### Point defects in crystals that contain indium compared by defect formation energy, maximum shift of a host atom and outward shift of the neighbours

Below are the defect formation energy, maximum shift of a host atom and outward shift of the neighbours of 7 point defects in crystals that contain indium. The values are results of PBE calculations carried out with VASP.

<table>
<tr><th>crystal</th><th>crystal structure</th><th>defect</th><th>defect formation energy (eV)</th><th>max. shift of a host atom (Å)</th><th>mean outward shift of neighbours (Å)</th></tr>
<tr><td>Ga2In3As4P</td><td>R3m</td><td>In vacancy (next to 3 As and 1 P), cell of 29 atoms</td><td>3.0</td><td>0.4</td><td>-0.35</td></tr>
<tr><td>AlIn2N3</td><td>Cmc2_1</td><td>Al vacancy, cell of 23 atoms</td><td>8.6</td><td>0.3</td><td>0.31</td></tr>
<tr><td>In4AsN3</td><td>P-43m</td><td>As vacancy, cell of 31 atoms</td><td>0.6</td><td>0.3</td><td>-0.25</td></tr>
<tr><td>In4Sb3As</td><td>P-43m</td><td>Sb-on-As antisite, cell of 32 atoms</td><td>0.1</td><td>0.1</td><td>0.14</td></tr>
<tr><td>AgInTe2</td><td>R3m</td><td>Ag-on-In antisite, cell of 28 atoms</td><td>0.5</td><td>0.1</td><td>-0.05</td></tr>
<tr><td>NaInSO</td><td>Pmm2</td><td>In-on-Na antisite, cell of 32 atoms</td><td>1.6</td><td>0.1</td><td>0.01</td></tr>
<tr><td>Al2Ga3InN6</td><td>P3m1</td><td>Al-on-Ga antisite (site 1 of 3), cell of 36 atoms</td><td>-1.8</td><td>0.1</td><td>-0.06</td></tr>
</table>

- A larger maximum shift of a host atom usually goes together with a higher defect formation energy in this table.
- This does not hold for the In vacancy in Ga2In3As4P and the Al vacancy in AlIn2N3: the In vacancy in Ga2In3As4P has the larger maximum shift of a host atom of the two, 0.4 Å compared with 0.3 Å, while its defect formation energy of 3.0 eV is lower than the 8.6 eV of the Al vacancy in AlIn2N3.
- Of all crystals in the table, the Al vacancy in AlIn2N3 has the highest defect formation energy, at 8.6 eV. The Al-on-Ga antisite in Al2Ga3InN6 has the lowest, at -1.8 eV.

The defect energies refer to neutral defects, with atoms exchanged with the pure elements.